Calculated values: Young's modulus, basal-plane phonon-limited resistivity at 300 K and volume per atom of crystals of three elements

This table covers 7 crystals of three elements. Their Young's modulus, basal-plane phonon-limited resistivity at 300 K and volume per atom were obtained from calculations with PBEsol in the unnamed plane-wave code.

| crystal | Young's modulus (GPa) | basal-plane phonon-limited resistivity at 300 K (μΩ cm) | volume per atom (Å³) |
|---|---|---|---|
| HfNbB2 (R-3m) | 314.7 | 8.05 | 12.8 |
| TaCo2Rh (P4/mmm) | 391.0 | 11.38 | 12.5 |
| CuAgGe2 (P-3m1) | 75.8 | 14.25 | 17.0 |
| TiAl2Ag (P-6m2) | 163.3 | 17.54 | 16.1 |
| TiMo3N4 (P-3m1) | 556.1 | 20.57 | 9.7 |
| Ta3Ru2W (P4/mmm) | 251.9 | 49.03 | 15.8 |
| TiNi6Si4 (P-6m2) | 213.0 | 62.52 | 11.7 |

- Among the crystals listed, CuAgGe2 has the largest volume per atom, at 17.0 Å³, and TiMo3N4 the smallest volume per atom, at 9.7 Å³.
- A larger volume per atom tends to go with a lower Young's modulus, although not in every case.
- HfNbB2 has a larger volume per atom than TiNi6Si4 (12.8 Å³ against 11.7 Å³), yet its Young's modulus is higher, at 314.7 GPa against 213.0 GPa.